# Calculation of density of states near the Fermi level and basal-plane product of resistivity and mean free path for crystals that contain aluminium

Below, 16 crystals that contain aluminium are listed together with their density of states near the Fermi level and basal-plane product of resistivity and mean free path, which were obtained from PBE calculations in GPAW 26.7.0. It should be kept in mind that the mean atomic mass is given by the formula alone.

```
crystal   structure  DOS within 0.2 eV of the Fermi level (states/eV per atom)  basal-plane product of resistivity and mean free path (×10⁻¹⁶ Ω m²)  mean atomic mass (u)
NbAl3        I4/mmm                                                        0.1                                                                78.25                    43
SrAl2Si2      P-3m1                                                        0.1                                                                67.85                    40
NbAlC2         P3m1                                                        0.2                                                                36.34                    36
AlCuPt2      P4/mmm                                                        0.2                                                                25.88                   120
AlIr      CsCl type                                                        0.2                                                                23.01                   110
AlRh      CsCl type                                                        0.3                                                                16.97                    65
SrAl4        I4/mmm                                                        0.2                                                                16.91                    39
TiAl2W       I4/mmm                                                        0.5                                                                15.76                    71
TiAl2Mo      P4/mmm                                                        0.8                                                                14.56                    49
Al2Ir        P4/mmm                                                        0.3                                                                10.44                    82
TiNbAl2      P4/mmm                                                        0.7                                                                10.23                    49
Ti2AlRu      P4/mmm                                                        1.0                                                                 9.57                    56
AlCoPt         P3m1                                                        0.9                                                                 7.48                    94
Ti2AlAg      P4/mmm                                                        1.1                                                                 7.27                    58
Al3Ni        I4/mmm                                                        0.5                                                                 7.12                    35
AlNiPt         P3m1                                                        0.7                                                                 7.08                    94
```

A tendency is seen for the basal-plane product of resistivity and mean free path to fall as the density of states near the Fermi level rises: a higher density of states near the Fermi level mostly goes with a smaller basal-plane product of resistivity and mean free path. One exception is given by TiAl2Mo, whose density of states near the Fermi level (0.8 states/eV per atom) is higher than that of Al3Ni (0.5 states/eV per atom) while its basal-plane product of resistivity and mean free path (14.56 ×10⁻¹⁶ Ω m²) is larger than that of Al3Ni (7.12 ×10⁻¹⁶ Ω m²). The smallest basal-plane product of resistivity and mean free path was calculated for AlNiPt and the largest for NbAl3, with values of 7.08 ×10⁻¹⁶ Ω m² and 78.25 ×10⁻¹⁶ Ω m² respectively. The 3 crystals that contain niobium have a mean basal-plane product of resistivity and mean free path of 41.61 ×10⁻¹⁶ Ω m². For the others, the mean is 17.68 ×10⁻¹⁶ Ω m².